# Calculated minimum optical phonon frequency and density for crystals of space group R3m

Calculated minimum optical phonon frequency and density of 12 crystals of space group R3m. Method r2SCAN, program unnamed.

```
crystal      min. optical phonon at Γ (cm⁻¹)  density (g/cm³)
CuCSN                                  119.2             2.98
TaNbMoC2                               105.5            10.56
Si3Ge                                  100.8             3.14
HfGe2N4                                 93.3             8.04
MgZn3SeS3                               84.5             3.89
GaInAs2                                 51.7             5.42
ZnCdTeSe                                39.7             5.55
GaIn3As4                                37.7             5.47
In5SbAsP3                               30.2             5.11
Al2GaIn2Sb5                             29.0             5.06
Cd5Te2Se2S                              21.1             5.47
Hg5Te2S3                                11.7             7.58
```

TaNbMoC2 tops the table in density with 10.56 g/cm³, and CuCSN comes last with 2.98 g/cm³. Density and minimum optical phonon frequency show no clear relation in this table.